The mean nearest-neighbour distance, density of states near the Fermi level and density of crystals of space group R32

The following table gathers calculated mean nearest-neighbour distance, density of states near the Fermi level and density for 12 crystals of space group R32. The calculations were performed in the unnamed code at the HSE06 level. It should be borne in mind that the mean atomic mass follows from the formula rather than from the calculations.

| crystal | mean nearest-neighbour distance (Å) | mean atomic mass (u) | DOS within 0.2 eV of the Fermi level (states/eV per atom) | density (g/cm³) |
|---|---|---|---|---|
| TiAl5 | 2.75 | 30.46 | 0.300 | 3.139 |
| TaAl5 | 2.74 | 52.64 | 0.160 | 5.428 |
| Pd3Se2 | 2.53 | 95.44 | 0.290 | 8.438 |
| Cu5Sn | 2.64 | 72.74 | 0.217 | 8.873 |
| Ni5Sn | 2.52 | 68.70 | 0.676 | 9.619 |
| InAg5 | 2.95 | 109.03 | 0.239 | 9.880 |
| InPd5 | 2.79 | 107.82 | 0.407 | 11.433 |
| Ta2VN3 | 2.16 | 75.81 | 0.025 | 12.630 |
| VW2N3 | 2.12 | 76.77 | 0.413 | 13.443 |
| TaW2N3 | 2.19 | 98.44 | 0.392 | 15.963 |
| Au5Sn | 2.93 | 183.93 | 0.215 | 16.620 |
| InAu5 | 2.92 | 183.28 | 0.259 | 16.805 |

A higher mean atomic mass tends to accompany a higher density in this table. Compare InAg5 with VW2N3. With 109.03 u against 76.77 u, InAg5 has a higher mean atomic mass, yet its density of 9.880 g/cm³ is lower than the 13.443 g/cm³ of VW2N3. With a volume per atom of 18.3 Å³, against 9.5 Å³ for VW2N3, InAg5 is the less dense crystal, and this difference accounts for the result despite the heavier atoms of InAg5. Those crystals that contain nitrogen, 3 in number, average 14.012 g/cm³ in density, whereas the rest average 10.026 g/cm³. The density ranges from 3.139 g/cm³ for TiAl5 to 16.805 g/cm³ for InAu5.